For 7 crystals with the zinc-blende structure, the bulk modulus and lattice parameter a given here were obtained from calculations with r2SCAN+rVV10, performed in VASP 6.6.1.

```
crystal  bulk modulus (GPa)  a (Å)
AlSb                   57.3  6.167
ZrC                   154.2  5.082
HfC                   170.5  5.014
BAs                   144.4  4.780
BP                    172.6  4.527
SiC                   229.1  4.351
BN                    394.1  3.611
```

Among the crystals in the table, AlSb has the largest lattice parameter a, at 6.167 Å, and BN has the smallest lattice parameter a, at 3.611 Å. The lattice parameter a and the bulk modulus vary largely in opposite directions: a larger lattice parameter a usually coincides with a lower bulk modulus.

ZrC and BAs do not follow the tendency. The lattice parameter a is 5.082 Å for ZrC and 4.780 Å for BAs, so larger for ZrC, while the bulk modulus of ZrC (154.2 GPa) is higher than that of BAs (144.4 GPa). In the series BN 3.611 Å, BP 4.527 Å, BAs 4.780 Å, a single element is replaced by the next one down its group of the periodic table, and the lattice parameter a rises at each step.